Here are 8 single layers that contain sulfur with their electron affinity, ionisation energy and band gap. The values come from LDA calculations run in GPAW. The geometries used here were relaxed with PBE first.

| crystal | electron affinity (eV) | ionisation energy (eV) | band gap (eV) |
|---|---|---|---|
| BiPS3 | 5.6 | 6.134 | 0.5 |
| ZrSeS | 5.6 | 6.061 | 0.5 |
| Bi2Sb2Se3S3 | 5.5 | 6.021 | 0.5 |
| ZrTiPtS6 | 5.5 | 6.319 | 0.8 |
| BiSbSeS2 | 5.5 | 6.027 | 0.5 |
| Bi2Te2S | 4.9 | 5.693 | 0.8 |
| NbReS4 | 4.8 | 5.969 | 1.2 |
| NbReWS6 | 4.7 | 5.980 | 1.3 |

As a rule, though with exceptions, the electron affinity is larger where the ionisation energy is higher. Compare ZrTiPtS6 and ZrSeS: ZrTiPtS6 has an ionisation energy of 6.319 eV and ZrSeS one of 6.061 eV, so ZrTiPtS6 has the higher ionisation energy. Its electron affinity is smaller, though: 5.5 eV for ZrTiPtS6, 5.6 eV for ZrSeS.